### Ionisation energy, band gap and electron affinity across films with (110) faces

Each row holds one of 12 films with (110) faces, with its ionisation energy, band gap and electron affinity as calculated by PBE in VASP 6.6.1.

```
crystal,crystal structure,film,ionisation energy (eV),band gap (eV),electron affinity (eV)
ZnSiP2(110),I-42d,13.4 Å,5.5,0.897,4.648
CsKSnCl6(110),F-43m,14.9 Å,7.2,2.657,4.579
GaCuSe2(110),I-42d,12.0 Å,5.1,0.784,4.335
MgZnCd2S2O2(110),Amm2,5.2 Å,5.4,1.297,4.124
AgInTe2(110),I-42d,4.6 Å,5.4,1.520,3.891
SnPbTe2(110),P4/mmm,9.7 Å,4.2,0.346,3.835
SnPbO2(110),Imma,3.9 Å,4.9,1.541,3.368
LiCdAs(110),half-Heusler,4.5 Å,4.3,1.002,3.311
Ba2YNbO6(110),Fm-3m,6.0 Å,5.0,2.248,2.723
SnC(110),zinc blende,"3.6 Å, H-capped",5.0,2.879,2.143
Y2Si2O7(110),–,"11 Å, O at the surface",6.3,4.212,2.095
LaOF(110),half-Heusler,6.1 Å,4.5,3.334,1.128
```

The table's largest electron affinity belongs to ZnSiP2(110) (4.648 eV), its smallest to LaOF(110) (1.128 eV). A larger band gap generally goes with a smaller electron affinity in this table. The tendency does not hold for CsKSnCl6(110) and LiCdAs(110). Although CsKSnCl6(110) has a larger band gap (2.657 eV, against 1.002 eV for LiCdAs(110)), its electron affinity of 4.579 eV is larger than the 3.311 eV of LiCdAs(110).